We report here the volume per atom, formation energy and density of 7 crystals of four elements. Each value comes from a PBEsol calculation run in VASP.

| crystal | structure | volume per atom (Å³) | formation energy (eV/atom) | density (g/cm³) |
|---|---|---|---|---|
| VW3Si7Ge | Imm2 | 13.37 | -0.4159 | 9.0 |
| YGaIn2N4 | I4/mmm | 12.36 | -0.4019 | 7.5 |
| Mn2Al2SiGe | P4mm | 14.01 | -0.2942 | 5.2 |
| RbAg2SbTe4 | I-42m | 35.18 | -0.1475 | 5.5 |
| LiIn3Co6Sb3 | P-6m2 | 15.43 | -0.0701 | 8.9 |
| Ni2Au7Sn2Sb | P-3m1 | 18.96 | 0.0241 | 13.5 |
| CaMgAgN | F-43m | 16.78 | 0.1946 | 4.6 |

The largest volume per atom in the table belongs to RbAg2SbTe4, at 35.18 Å³, and the smallest to YGaIn2N4, at 12.36 Å³. When the crystals are compared pairwise, the one with the higher formation energy mostly has the larger volume per atom too.

Not every pair follows the rule. For CaMgAgN the formation energy is 0.1946 eV/atom and for RbAg2SbTe4 it is -0.1475 eV/atom, yet the volume per atom of CaMgAgN (16.78 Å³) is smaller than that of RbAg2SbTe4 (35.18 Å³). Among the entries, 3 contain antimony. Their mean volume per atom is 23.19 Å³, compared with 14.13 Å³ for the rest.